### Volume per atom and band gap of crystals that contain chlorine

The volume per atom and band gap of 17 crystals that contain chlorine are tabulated below. I obtained them from calculations with r2SCAN, carried out in VASP.

| crystal | volume per atom (Å³) | band gap (eV) |
|---|---|---|
| K2ICl (P4/mmm) | 38.7 | 4.9 |
| Al2Cl3F3 (Fmmm) | 17.2 | 3.1 |
| CsW3Cl9 (P-3) | 26.7 | 0.0 |
| Rb2Au2I3Cl3 (P1) | 36.1 | 0.4 |
| Cs2PtCl4 (P4/mmm) | 37.2 | 2.3 |
| K2SnCl6 (P4/mnc) | 27.9 | 3.3 |
| Au5Cl4F (I4/mmm) | 27.7 | 1.2 |
| AgCl (zinc blende) | 26.8 | 1.6 |
| KNaHCl (I-4m2) | 23.8 | 4.2 |
| Ca2Br3Cl (Pm) | 31.8 | 5.1 |
| Cs2SnPbBr4Cl2 (I4/mmm) | 38.9 | 1.3 |
| VClF3 (cubic perovskite) | 12.3 | 0.0 |
| K2AuSbCl6 (Fm-3m) | 29.6 | 0.3 |
| CaBrCl (Cmmm) | 31.0 | 5.4 |
| ZrCl2 (fluorite) | 21.1 | 0.0 |
| Tl2CdCl4 (I4/mmm) | 30.3 | 3.4 |
| CaHClO (P6_3mc) | 15.9 | 6.1 |

Band gap and volume per atom do not appear to be related in any obvious way here. Mean volume per atom: 19.1 Å³ for the 3 crystals that contain fluorine, 29.7 Å³ for the others.